The table lists 8 crystals of space group P6/m. For each one it gives the maximum atomic spin moment and lattice parameter a. All values were calculated with PBE in VASP 6.6.1.

```
crystal     max. spin moment of an atom (μB)  a (Å)
Zr6TaNi6B8                               0.0   9.28
Nb7Mn6B2C6                               1.1   9.56
NbV6Ru6B8                                0.0   9.24
NbCr6Ru6B8                               0.7   9.16
Nb7Mn6B8                                 0.1   9.21
Nb7Mn6C8                                 1.2   9.61
V7Ru6P8                                  0.9  10.24
Nb7Fe6C8                                 0.8   9.57
```

Crystals with a larger lattice parameter a mostly have a larger maximum atomic spin moment as well. The rule is not strict, though. Zr6TaNi6B8 and NbCr6Ru6B8 go against the trend. The lattice parameter a is 9.28 Å for Zr6TaNi6B8 and 9.16 Å for NbCr6Ru6B8. But the maximum atomic spin moment is 0.0 μB for Zr6TaNi6B8 and 0.7 μB for NbCr6Ru6B8, so it is smaller for Zr6TaNi6B8.